**Mean nearest-neighbour distance and density across crystals that contain gallium**

Using CP2K 2026.2 with PBE, we obtained the mean nearest-neighbour distance and density of 15 crystals that contain gallium, listed in the table below. No calculation was needed for the mean atomic mass, which follows from the formula.

| crystal | structure | mean nearest-neighbour distance (Å) | density (g/cm³) | mean atomic mass (u) |
|---|---|---|---|---|
| Y2GaSn2Sb | Amm2 | 3.036 | 6.37 | 101 |
| Al2GaP3 | Imm2 | 2.384 | 2.86 | 36 |
| GaPt3 | Cu3Au type | 2.788 | 17.74 | 164 |
| CaLiGaAs2 | P3m1 | 2.605 | 4.02 | 53 |
| Ga3AlN4 | P-43m | 1.935 | 5.24 | 37 |
| Al3Ga2CuO8 | Cm | 1.847 | 4.37 | 29 |
| Ga2Tl2Te3Se | Cmcm | 2.800 | 6.61 | 126 |
| Ga2O3 | C2/m | 1.897 | 5.61 | 37 |
| GaBi3O6 | R3 | 2.147 | 8.50 | 79 |
| CsGaRu2O6 | P4/mmm | 1.989 | 6.11 | 50 |
| AlGaSbAs | R3m | 2.548 | 4.53 | 73 |
| TaGaNi3Cu3 | Pmmm | 2.530 | 10.16 | 77 |
| GaAlAs2 | P-4m2 | 2.489 | 4.29 | 62 |
| AlGa2N3 | I-4m2 | 1.942 | 5.03 | 35 |
| Ga2InN3 | I-4m2 | 2.023 | 6.18 | 49 |

The mean nearest-neighbour distance spans from 1.847 Å for Al3Ga2CuO8 to 3.036 Å for Y2GaSn2Sb. As the mean nearest-neighbour distance grows, the mean atomic mass tends to grow with it, though not in every case. Compare CaLiGaAs2 and GaBi3O6: the mean nearest-neighbour distance is 2.605 Å for CaLiGaAs2 and 2.147 Å for GaBi3O6, while the mean atomic mass is 53 u and 79 u. Against the tendency, the mean atomic mass of CaLiGaAs2 is lower. The comparison of Al2GaP3 with CsGaRu2O6 gives one more exception. With 2.384 Å, the mean nearest-neighbour distance of Al2GaP3 is larger than the 1.989 Å of CsGaRu2O6, but the mean atomic mass of Al2GaP3 is lower, 36 u against 50 u.

Some of these crystals exist only on paper, and calculations like these cannot show which of them can be made.